Density and mean nearest-neighbour distance in a set of crystals of space group P6_3/m

In the following table I have gathered the density and mean nearest-neighbour distance of 10 crystals of space group P6_3/m, which were obtained from SevenNet-l3i5 calculations carried out in SevenNet. While the other values come from the calculations, the mean atomic mass is fixed by the formula of each crystal.

| crystal | mean atomic mass (u) | density (g/cm³) | mean nearest-neighbour distance (Å) |
|---|---|---|---|
| Si3N4 | 20.0 | 3.1 | 1.744 |
| Ge3N4 | 39.1 | 5.1 | 1.852 |
| Sn3N4 | 58.9 | 5.6 | 2.057 |
| Ba4Ta2O9 | 70.3 | 6.4 | 2.174 |
| Ta3S4 | 95.9 | 8.3 | 2.478 |
| Nb3S4 | 58.1 | 4.9 | 2.494 |
| Ti3Se4 | 65.6 | 5.0 | 2.564 |
| Sb3S4 | 70.5 | 4.5 | 2.657 |
| Nb3Te4 | 112.7 | 7.1 | 2.819 |
| TlMo3Te3 | 125.0 | 7.6 | 2.881 |

There is a tendency in the table for a higher mean atomic mass to go together with a larger mean nearest-neighbour distance, even if not every crystal fits it. An example that breaks the trend is Ba4Ta2O9, whose mean atomic mass of 70.3 u is higher than the 58.1 u of Nb3S4, but whose mean nearest-neighbour distance of 2.174 Å is smaller than the 2.494 Å of Nb3S4.